### Table of gap between filled and empty levels and maximum shift of a host atom for point defects in crystals that contain cadmium

This memo covers 13 point defects in crystals that contain cadmium. For each one the table gives the gap between filled and empty levels and maximum shift of a host atom, calculated with r2SCAN in VASP 6.6.1.

| crystal | crystal structure | defect | gap between filled and empty levels (eV) | max. shift of a host atom (Å) |
|---|---|---|---|---|
| CdPbTeSe | R3m | Te-on-Se antisite, cell of 28 atoms | 0.275 | 0.1 |
| CdTe | wurtzite | Cu interstitial, cell of 37 atoms | 0.000 | 0.1 |
| K4CdP2 | R-3m | K vacancy (9-fold site), cell of 27 atoms | 0.000 | 0.4 |
| Cd4SiGeO8 | P2/m | Ge interstitial, cell of 29 atoms | 0.075 | 0.6 |
| Cd2HgS3 | P3m1 | Hg-on-Cd antisite (site 2 of 2), cell of 24 atoms | 0.637 | 0.0 |
| Cd2TeSe | R3m | Cd vacancy (next to 3 Se and 1 Te), cell of 27 atoms | 0.000 | 0.3 |
| MgCdS2 | I-42d | H interstitial, cell of 33 atoms | 0.000 | 0.4 |
| Cd5Te4S | R3m | S interstitial, cell of 31 atoms | 1.144 | 1.1 |
| Mg4CdS5 | R3m | Mg vacancy (site 2 of 4), cell of 29 atoms | 0.000 | 0.1 |
| CdS | P6_3mc | Cd interstitial, cell of 33 atoms | 0.069 | 0.3 |
| ZnCd3S4 | P-43m | Cd interstitial, cell of 33 atoms | 1.129 | 0.2 |
| In2CdSe4 | P-42m | In-on-Cd antisite, cell of 28 atoms | 0.000 | 0.0 |
| Cd3TeSeS | P3m1 | Ar interstitial, cell of 25 atoms | 0.397 | 0.2 |

I see no clear relation between maximum shift of a host atom and gap between filled and empty levels in this table. Averaged over the 7 crystals that contain sulfur, the gap between filled and empty levels is 0.482 eV, against 0.058 eV for the rest.